This table holds calculated volume per atom and density for 19 crystals that contain fluorine. The method was PBE, run in VASP 6.6.1. Bear in mind that the mean atomic mass is not a computed value. The formula fixes it.

\begin{tabular}{lrrr}
\hline
crystal & volume per atom (Å³) & density (g/cm³) & mean atomic mass (u) \\
\hline
InF (wurtzite) & 24.45 & 4.5 & 66.9 \\
Y3F2 (Pmmm) & 23.40 & 4.3 & 60.9 \\
SnF (P4/mmm) & 21.68 & 5.3 & 68.9 \\
PbF2 (rutile) & 21.18 & 6.4 & 81.7 \\
Hf5F (P4/mmm) & 20.16 & 12.5 & 151.9 \\
Hf6F (P-31m) & 20.11 & 12.9 & 155.7 \\
Hf3Ta2F (P-3m1) & 18.45 & 13.7 & 152.7 \\
CdF2 (P6\_3/mmc) & 16.21 & 5.1 & 50.1 \\
YWF3 (cubic perovskite) & 15.87 & 6.9 & 65.9 \\
BeF3 (R-3m) & 15.76 & 1.7 & 16.5 \\
Sc2AlF3 (P-6m2) & 14.93 & 3.2 & 29.0 \\
Ir3F (Cu3Au type) & 14.19 & 17.4 & 148.9 \\
LiF (P4/mmm) & 14.06 & 1.5 & 13.0 \\
HgF6 (Fm-3m) & 12.69 & 5.9 & 44.9 \\
TaMn2F2 (I4/mmm) & 12.68 & 8.6 & 65.8 \\
NaMgSO4F (C2/c) & 12.02 & 2.8 & 20.3 \\
Sc2NF3 (P6mm) & 11.69 & 3.8 & 26.8 \\
Be2F (P-42\_1m) & 11.54 & 1.8 & 12.3 \\
Li2F3 (P-3m1) & 9.68 & 2.4 & 14.2 \\
\hline
\end{tabular}

InF has the largest volume per atom in the table, at 24.45 Å³. Li2F3 has the smallest volume per atom, at 9.68 Å³. Crystals with a higher mean atomic mass tend to have a larger volume per atom as well. The rule is not strict. Compare Ir3F and Y3F2. Ir3F has the higher mean atomic mass, 148.9 u against 60.9 u. But its volume per atom, 14.19 Å³, is smaller than the 23.40 Å³ of Y3F2. InF has a mean atomic mass of 66.9 u, and YWF3 one of 65.9 u. That is nearly the same. Yet the volume per atom is 24.45 Å³ for InF and 15.87 Å³ for YWF3.